Table of crystals of space group Pmm2 with density and mean nearest-neighbour distance

For 13 crystals of space group Pmm2 I calculated the density and mean nearest-neighbour distance with r2SCAN, using VASP, and collected the results in the table below. Keep in mind that the mean atomic mass comes from the formula, not from the calculations.

```
crystal,density (g/cm³),mean nearest-neighbour distance (Å),mean atomic mass (u)
Al2In2PN3,4.97,2.05,45
Zr3Ti3C2N4,6.17,2.19,41
Si11C,2.44,2.20,27
Zr2HfTiN4,8.51,2.22,58
SiGeSn,4.76,2.51,73
TaNb2MoAs4,9.21,2.60,95
GaIn3Sb3P,5.42,2.62,101
Zr3Ti5Si8,4.78,2.65,46
CdHgTeS,6.46,2.65,118
ZnIn2SnSb4,5.58,2.75,113
Ag6SnSb,9.62,2.95,111
Au2SnBi2Sb,10.62,2.96,175
ZrHf2Ga,10.47,3.00,129
```

The largest mean nearest-neighbour distance in the table belongs to ZrHf2Ga (3.00 Å). The smallest belongs to Al2In2PN3 (2.05 Å). Mean atomic mass and mean nearest-neighbour distance broadly move in the same direction in this set: a higher mean atomic mass tends to come with a larger mean nearest-neighbour distance. For TaNb2MoAs4 and Zr3Ti5Si8, the mean atomic mass is 95 u and 46 u, and the mean nearest-neighbour distance is 2.60 Å and 2.65 Å. Here the crystal with the higher mean atomic mass has the smaller mean nearest-neighbour distance, against the tendency.